# Worked example with crystals that contain tungsten: elastic constant C12 and formation energy

In this example, UPET and PET-OMAD-S were used to calculate the elastic constant C12 and formation energy for 12 crystals that contain tungsten, and the results are collected in the table below.

```
crystal	structure	C12 (GPa)	formation energy (eV/atom)
Ta3VW2C6	P-6	220	-0.0449
TaNb2WGe4	R3m	105	0.1085
RuWSi2	Heusler	191	-0.2687
TiWN	P4/nmm	275	-0.4317
CaHf2W2S6	P4/mmm	39	-0.9861
VW2N3	R32	214	-0.7441
WSiC2	R3m	146	0.2762
TaWMoN3	P-6m2	203	-0.7343
ZnPdW6	P4/mmm	253	0.2391
LiW6Se8	R-3	25	-0.4515
TaWMoAs3	P3m1	111	-0.2567
Ta2WMoN4	P3m1	197	-0.9035
```

In this set of crystals, the elastic constant C12 does not tell us much about the formation energy. The two show no clear connection. If we average separately, the 4 crystals that contain nitrogen reach a mean elastic constant C12 of 222 GPa, and the rest reach 136 GPa. The highest elastic constant C12 belongs to TiWN, at 275 GPa. At the other end sits LiW6Se8, whose elastic constant C12 of 25 GPa is the lowest in the table.